## Density and volume per atom of crystals of four elements

The density and volume per atom below are computed values. We got them with PBE in VASP, for 16 crystals of four elements. One column doesn't come from the calculations: the mean atomic mass. You get that from the formula. Measured volumes are usually slightly smaller than those from PBE. So the PBE densities are slightly too low.

```
crystal      structure  density (g/cm³)  volume per atom (Å³)  mean atomic mass (u)
Si2GeSnO8         Immm             5.43                 9.567                 31.29
ScAlInN3          C2/m             5.71                11.084                 38.13
Ti2VMoSi8         C222             4.74                13.640                 38.94
Sr3GaPO7        P6_3mc             3.96                16.626                 39.63
Hf2SiGeO8        I-4m2             7.10                11.415                 48.81
MnAlCoCu          P4mm             6.75                12.574                 51.10
NbAlWN3          P-62m             8.80                10.872                 57.62
TiTaNbC3          I4mm             9.06                10.928                 59.63
LaGdCu2O4         C2/m             5.82                17.363                 60.91
ZrHfTa2O8         C222             7.64                13.767                 63.30
Ni2Pd2Si3Sn         Pm             7.40                14.963                 66.65
Zn8Te3Se2S3         Pm             4.94                24.356                 72.50
AlIn2Sb2As          Pm             4.98                31.936                 95.84
ZrHfAlPd         F-43m             9.02                18.563                100.78
InAuAsCl        Pmn2_1             7.14                24.555                105.54
K2Hg3Ge2Te8         C2             5.25                38.891                123.07
```

- Which crystal has the largest volume per atom? That's K2Hg3Ge2Te8, at 38.891 Å³. The smallest belongs to Si2GeSnO8, at 9.567 Å³.
- Put the mean atomic mass next to the volume per atom. Mostly, when one goes up, so does the other.
- The trend isn't perfect. Compare NbAlWN3 with Ti2VMoSi8. Mean atomic mass: 57.62 u and 38.94 u. Volume per atom: 10.872 Å³ and 13.640 Å³. So NbAlWN3 has the higher mean atomic mass, but its volume per atom is smaller.
- Here's another one. TiTaNbC3 has the higher mean atomic mass, 59.63 u against 39.63 u for Sr3GaPO7. But its volume per atom is smaller: 10.928 Å³ against 16.626 Å³.